Calculated formation energy and density for crystals that contain gallium

We calculate the formation energy and density of 10 crystals that contain gallium with PBEsol, using GPAW 26.7.0, and collect the results below. Unlike the other columns, the mean atomic mass follows from the formula rather than from the calculations.

\begin{tabular}{lrrr}
\hline
crystal & formation energy (eV/atom) & density (g/cm³) & mean atomic mass (u) \\
\hline
CsK2GaCl6 (Fm-3m) & -1.61 & 2.479 & 49.4 \\
LiTaGaS4 (Imma) & -0.95 & 4.781 & 55.1 \\
GaAlAs2 (Cc) & -0.36 & 4.452 & 61.6 \\
ScNbGa2 (Pmmm) & -0.45 & 6.828 & 69.3 \\
AlGa8InAs10 (P-4) & -0.31 & 5.123 & 72.4 \\
AlGaSbAs (Pm) & -0.21 & 4.706 & 73.3 \\
BaSrAlGa3 (P3m1) & -0.42 & 4.690 & 76.9 \\
GaAuS2 (P-3m1) & -0.15 & 7.839 & 82.7 \\
GaCuTeSe (Cm) & -0.16 & 6.886 & 85.0 \\
GaTlTe2 (P4/mmm) & -0.01 & 7.812 & 132.3 \\
\hline
\end{tabular}

The mean atomic mass and the density mostly increase together across the table. Compare BaSrAlGa3 and ScNbGa2. The mean atomic mass of BaSrAlGa3 is higher, 76.9 u against 69.3 u, yet its density of 4.690 g/cm³ is lower than the 6.828 g/cm³ of ScNbGa2.

With a volume per atom of 27.21 Å³ against 16.86 Å³, the atoms of BaSrAlGa3 take up more room than those of ScNbGa2. This makes BaSrAlGa3 less dense despite its heavier atoms, since density is mean atomic mass over volume per atom. At 7.839 g/cm³, the density of GaAuS2 is the highest in the set. CsK2GaCl6 has the lowest, 2.479 g/cm³.